Cadmium vacancies: maximum gap near the Fermi level, maximum shift of a host atom and outward shift of the neighbours

Here are maximum gap near the Fermi level, maximum shift of a host atom and outward shift of the neighbours of 13 cadmium vacancies. Every number comes from a PBE calculation in the unnamed plane-wave code.

| crystal | crystal structure | defect | max. gap near the Fermi level (eV) | max. shift of a host atom (Å) | mean outward shift of neighbours (Å) |
|---|---|---|---|---|---|
| MgCdS2 | P3m1 | Cd vacancy, cell of 35 atoms | 1.90 | 0.129 | -0.012 |
| In2CdO4 | spinel | Cd vacancy, cell of 27 atoms | 0.86 | 0.135 | 0.128 |
| ZnCdO2 | Pmm2 | Cd vacancy, +1% biaxial strain in the (100) plane, cell of 31 atoms | 0.22 | 0.202 | 0.149 |
| Be3CdTe2S2 | R3m | Cd vacancy, cell of 31 atoms | 1.90 | 0.221 | -0.162 |
| CdTe | wurtzite | Cd vacancy, cell of 35 atoms | 0.71 | 0.241 | -0.199 |
| Cd4SeS3 | P3m1 | Cd vacancy (site 1 of 4), cell of 31 atoms | 1.00 | 0.243 | -0.076 |
| Zn2CdSe3 | P3m1 | Cd vacancy (site 1 of 2), cell of 47 atoms | 0.81 | 0.245 | -0.232 |
| MgZn3Cd2O6 | Cm | Cd vacancy (site 2 of 2), cell of 35 atoms | 0.79 | 0.249 | 0.080 |
| Mg2Cd2TeSe3 | P3m1 | Cd vacancy (next to 4 Se), cell of 31 atoms | 1.17 | 0.251 | -0.113 |
| Cd6TeSe4S | P3m1 | Cd vacancy (site 3 of 6), cell of 35 atoms | 0.38 | 0.296 | -0.172 |
| Cd2TeSe | P-4m2 | Cd vacancy, cell of 31 atoms | 0.57 | 0.322 | -0.195 |
| MgCd2Te2S | I-4m2 | Cd vacancy, cell of 29 atoms | 0.91 | 0.832 | -0.327 |
| Zn3Cd2PbSe6 | Cm | Cd vacancy (site 2 of 2), cell of 35 atoms | 0.78 | 1.164 | -0.401 |

Outward shift of the neighbours ranges from -0.401 Å for the Cd vacancy in Zn3Cd2PbSe6 to 0.149 Å for the Cd vacancy in ZnCdO2. In most cases, the crystal with the larger outward shift of the neighbours has the smaller maximum shift of a host atom. The Cd vacancy in MgZn3Cd2O6 goes against this: its outward shift of the neighbours is larger than that of the Cd vacancy in Be3CdTe2S2 (0.080 Å against -0.162 Å), yet its maximum shift of a host atom is larger (0.249 Å against 0.221 Å). The 3 crystals that contain oxygen have a mean outward shift of the neighbours of 0.119 Å, the rest a mean of -0.189 Å.